What follows is a table of 7 crystals of space group I222 together with their bulk modulus, Young's modulus, formation energy and lattice parameter a, each value calculated with PET-OMat-S in UPET.

| crystal | bulk modulus (GPa) | Young's modulus (GPa) | formation energy (eV/atom) | a (Å) |
|---|---|---|---|---|
| K4CrCuS4 | 25.51 | 28 | -0.90 | 6.1356 |
| BaHg2SnSe4 | 29.92 | 35 | -0.69 | 6.9331 |
| Ba4MgZnAs4 | 35.87 | 46 | -0.98 | 6.6646 |
| K4MnZnTe4 | 16.51 | 20 | -0.84 | 6.9780 |
| Li6MnCoN4 | 91.38 | 151 | -0.50 | 4.7144 |
| BaTiAg2S4 | 35.52 | 38 | -1.08 | 6.5453 |
| Li2VSe2 | 27.74 | 31 | -0.85 | 5.5343 |

The highest formation energy in this set belongs to Li6MnCoN4 (-0.50 eV/atom), and the lowest formation energy belongs to BaTiAg2S4 (-1.08 eV/atom). No clear connection between the lattice parameter a and the formation energy can be seen in these results.